Worked example: elastic constant C13 and volume per atom of crystals that contain cadmium

We start from 10 crystals that contain cadmium. For each of them the table gives the elastic constant C13 and volume per atom, calculated at the PET-MAD-S 1.6 level with UPET 0.3.1.

| crystal | structure | C13 (GPa) | volume per atom (Å³) |
|---|---|---|---|
| CdCuSi | P6_3/mmc | 63.00 | 17.0 |
| CdPdPtSb | P3m1 | 83.34 | 20.3 |
| LuCdGe | P6_3mc | 49.41 | 20.6 |
| MgZn2CdS4 | P3m1 | 43.98 | 21.8 |
| MgZnCd2S4 | P3m1 | 43.20 | 23.2 |
| CdSnSeS | P4/mmm | 29.34 | 23.7 |
| ThCd3 | P6_3/mmc | 57.29 | 24.7 |
| CdHgTeS | P4/mmm | 42.54 | 24.7 |
| Sr2InCdHg4 | R-3m | 32.84 | 26.4 |
| Zn5Cd2Te7 | R3m | 25.64 | 30.3 |

No crystal in the table exceeds Zn5Cd2Te7 in volume per atom (30.3 Å³), and none falls below CdCuSi (17.0 Å³). Compare the elastic constant C13 with the volume per atom: where the first is higher, the second is usually smaller. Compare ThCd3 with MgZnCd2S4. Although ThCd3 has the higher elastic constant C13 of the two (57.29 GPa against 43.20 GPa), its volume per atom of 24.7 Å³ is larger than the 23.2 Å³ of MgZnCd2S4.